### Elastic constant C12 and density, calculated for crystals of three elements

We calculated elastic constant C12 and density for 8 crystals of three elements with PBEsol, running VASP 6.6.1. The values follow.

| crystal | C12 (GPa) | density (g/cm³) |
|---|---|---|
| Hf3VN4 (P4/mmm) | 260.1 | 12.349 |
| AgPdSn2 (P-3m1) | 92.6 | 8.932 |
| TlBiSe2 (R-3m) | 22.9 | 8.240 |
| InBAs2 (P-4m2) | 38.3 | 5.695 |
| LiNi2P2 (I4/mmm) | 63.0 | 4.895 |
| Na3AgO (Pm-3m) | 16.0 | 3.294 |
| Li7VO6 (R3) | 77.0 | 2.718 |
| RbKS (P4/nmm) | 5.0 | 2.656 |

The density is highest for Hf3VN4 and lowest for RbKS. Broadly, elastic constant C12 rises with density. TlBiSe2 and Li7VO6 go against this tendency. The density of TlBiSe2 is 8.240 g/cm³ and that of Li7VO6 is 2.718 g/cm³, but the elastic constant C12 of TlBiSe2, 22.9 GPa, is lower than that of Li7VO6, 77.0 GPa.